For 14 crystals that contain silicon, we calculated the mean nearest-neighbour distance and formation energy. The calculations used PBEsol and were carried out in VASP 6.6.1. No calculation was needed for the mean atomic mass. The chemical formula fixes it.

| crystal | structure | mean nearest-neighbour distance (Å) | mean atomic mass (u) | formation energy (eV/atom) |
|---|---|---|---|---|
| CaSi2 | P6/mmm | 2.60 | 32.08 | -0.3647 |
| Ta3Nb2Si5 | Immm | 2.55 | 86.91 | -0.1517 |
| ZrTiW2Si4 | Pm | 2.51 | 77.39 | -0.4407 |
| Pt2SiGe | Pmn2_1 | 2.46 | 122.72 | -0.6182 |
| SiGe7 | Pmn2_1 | 2.43 | 67.06 | 0.0231 |
| Ti4Ni4SiGe3 | P-43m | 2.40 | 56.02 | -0.7625 |
| TiNi6Si3Ge3 | P-6m2 | 2.39 | 54.01 | -0.4918 |
| Si3As4 | P6_3/m | 2.38 | 54.85 | 0.2113 |
| Ni3IrSi3Ge | Pm | 2.32 | 65.65 | -0.5659 |
| HfSi4GeP8 | I-4 | 2.29 | 43.66 | -0.0902 |
| CuSiC | half-Heusler | 2.25 | 34.55 | 1.3395 |
| CaSiBN | P4/nmm | 1.85 | 23.25 | -0.6552 |
| ZrSi2N4 | Pm | 1.79 | 29.06 | -1.1440 |
| Ge2SiN4 | P2_1/m | 1.78 | 32.77 | -0.5528 |

There is no clear link between the mean nearest-neighbour distance and the formation energy in these crystals. The formation energy is highest for CuSiC (1.3395 eV/atom) and lowest for ZrSi2N4 (-1.1440 eV/atom).

Computing a crystal's properties does not show that it can be made. Several of these crystals exist only on paper.